# Gap between filled and empty levels and defect formation energy for point defects in crystals that contain tellurium

Below are the gap between filled and empty levels and defect formation energy of 14 point defects in crystals that contain tellurium. All values were calculated at the rev-vdW-DF2 level with CP2K.

| crystal | crystal structure | defect | gap between filled and empty levels (eV) | defect formation energy (eV) |
|---|---|---|---|---|
| Ge2TeS | R3m | S vacancy, cell of 27 atoms | 0.11 | 2.5 |
| W2Mo2Te7S | Pm | W vacancy (10-fold site), cell of 23 atoms | 0.00 | 2.5 |
| Mo2Te3Se | P3m1 | Mo-on-Te antisite (site 3 of 3), cell of 24 atoms | 0.00 | 3.7 |
| ScGe2SbTe5 | P3m1 | Te vacancy (next to 3 Ge and 3 Sc), cell of 35 atoms | 0.51 | 2.8 |
| W2TeSe3 | P3m1 | Se vacancy (site 3 of 3), cell of 23 atoms | 0.42 | 3.4 |
| W3MoTe4Se4 | Pm | Mo-on-W antisite (next to 2 Se, 4 Te and 2 W), cell of 24 atoms | 0.00 | −0.5 |
| SnSb2Te4 | R-3m | Sb vacancy, cell of 27 atoms | 0.00 | 1.1 |
| Ge2BiSb3Te8 | Pm | Te vacancy (site 8 of 8), cell of 27 atoms | 0.11 | 1.5 |
| Mo4Te6SeS | Pm | Te vacancy (site 4 of 6), cell of 23 atoms | 0.19 | 2.7 |
| WMoTe4 | P-6m2 | W vacancy, cell of 23 atoms | 0.00 | 2.0 |
| WMo3Te6Se2 | Pmm2 | H interstitial, cell of 25 atoms | 0.00 | 0.5 |
| Ge2PbTe2Se | P3m1 | Se-on-Te antisite (6-fold site), cell of 24 atoms | 0.69 | −0.2 |
| SnPbTeSe | R3m | Sn vacancy, cell of 27 atoms | 0.00 | 1.7 |
| WMoTe2Se2 | P3m1 | Se-on-Te antisite (next to 3 Mo), cell of 24 atoms | 0.56 | −0.9 |

The defect formation energy and the gap between filled and empty levels vary largely independently of each other in these data.